This table summarizes calculated values of density and volume per atom for 13 crystals that contain sulfur. Each value comes from PET-OMat-S, as implemented in UPET.

| crystal | structure | density (g/cm³) | volume per atom (Å³) |
|---|---|---|---|
| Zn2CdS3 | P3m1 | 4.25 | 22.104 |
| Pt2SeS | P4_2 | 10.98 | 18.947 |
| MnS | R-3m | 4.70 | 15.378 |
| Pb2BiSbS6 | C2/m | 5.88 | 26.495 |
| Pb2SeS | P4/nmm | 7.63 | 28.583 |
| Ce2SO2 | P-3m1 | 6.21 | 18.410 |
| NaNdS2 | R-3m | 3.88 | 24.773 |
| Sc2S3 | C2/m | 2.88 | 21.437 |
| Ge2TeS | R-3m | 5.40 | 23.440 |
| Sn2SeS3 | Imm2 | 4.54 | 25.149 |
| NbPS | Immm | 5.24 | 16.463 |
| Ta3S4 | C2/m | 9.08 | 17.542 |
| Na4SnS4 | P-42_1c | 2.55 | 24.565 |

In terms of volume per atom, the table spans from MnS, at 15.378 Å³, up to Pb2SeS, at 28.583 Å³. There is no evident connection here between the density and the volume per atom. For any crystal, dividing the mean atomic mass in u by the volume per atom in Å³ gives the density, which becomes g/cm³ after multiplication by 1.6605.